We calculated the effective hole mass, volume per atom and density of 14 crystals that contain barium with r2SCAN+D3(BJ). The calculations were run in the unnamed code. The results are in the table.

```
crystal      structure  hole mass (mₑ)  volume per atom (Å³)  density (g/cm³)
Ba2HfSe4        I4/mmm           0.764                  30.8            5.927
BaScIO2           Cmcm           0.780                  24.0            4.720
Ba3MoO6           C2/m           1.832                  16.7            6.007
BaCaW2S8           I-4           1.506                  26.0            4.267
BaPIO2            Cmcm           2.814                  22.6            4.804
BaYSe2F         P4/mmm           0.467                  26.8            4.989
BaSrHf2O6         Cmmm           1.597                  14.1            7.978
Ba2SiGeN4          I-4           1.026                  14.9            6.001
BaSr3O8           Immm           2.541                  14.5            5.052
BaSrZn2S2O2       Amm2           0.713                  18.2            5.142
BaSrHf2O6       Pmc2_1           1.337                  14.1            8.001
Ba3SrO8           Immm           2.821                  15.8            5.501
BaSnF4          P4/nmm           2.061                  17.0            5.421
BaSr5O6          P-62m           0.869                  17.3            5.374
```

Crystals with a larger volume per atom mostly have a lower density. This is a trend, not a strict rule. Ba2HfSe4 does not fit the trend when compared with BaSr3O8. It has the larger volume per atom of the two (30.8 Å³ and 14.5 Å³). However, its density is higher (5.927 g/cm³ and 5.052 g/cm³). For Ba2HfSe4 the mean atomic mass is 109.9 u. For BaSr3O8 it is only 44.0 u. This difference makes Ba2HfSe4 denser, even though its volume per atom is larger. The density is highest for BaSrHf2O6 (Pmc2_1), at 8.001 g/cm³. It is lowest for BaCaW2S8, at 4.267 g/cm³.